Mean nearest-neighbour distance, density and formation energy across crystals of space group P-3m1

The table below lists mean nearest-neighbour distance, density and formation energy for 15 crystals of space group P-3m1. All values were calculated with PET-MAD-S 1.6 in UPET 0.3.1.

```
crystal     mean nearest-neighbour distance (Å)  density (g/cm³)  formation energy (eV/atom)
K2AgCl3                                   2.969              3.0                       -1.70
Rb2LiRhCl6                                2.597              3.2                       -1.74
Ti4Al2CN                                  2.278              4.2                       -1.07
LaAlSi2                                   2.643              4.2                       -0.56
Ti3C2                                     2.103              4.6                       -0.91
Cs2CdHgBr6                                3.012              4.9                       -1.46
CaZn2Sb2                                  2.791              5.4                       -0.58
Zn3Se2S                                   2.600              6.0                       -0.59
Sn3C                                      2.540              6.4                        0.77
Mg2CdBi2                                  2.983              6.7                       -0.16
Nb2Mo                                     2.804              9.0                       -0.04
MgAl2AgAu2                                2.703              9.5                       -0.37
In2CuAu                                   2.671              9.9                       -0.14
Ta5VC6                                    2.198             13.2                       -0.70
CuAu2                                     2.671             15.9                        0.01
```

Crystals with a higher density mostly have a higher formation energy as well. It is a tendency, not a strict rule. Ta5VC6 is one case that doesn't fit. Its density of 13.2 g/cm³ is higher than the 6.4 g/cm³ of Sn3C. Its formation energy of -0.70 eV/atom is lower than the 0.77 eV/atom of Sn3C. A further case is Cs2CdHgBr6 next to LaAlSi2. The density is 4.9 g/cm³ for Cs2CdHgBr6 and 4.2 g/cm³ for LaAlSi2, which makes it higher for Cs2CdHgBr6. The formation energy of Cs2CdHgBr6, at -1.46 eV/atom, is still lower than that of LaAlSi2, at -0.56 eV/atom. Sn3C has the highest formation energy in the table, at 0.77 eV/atom. Rb2LiRhCl6 has the lowest, at -1.74 eV/atom.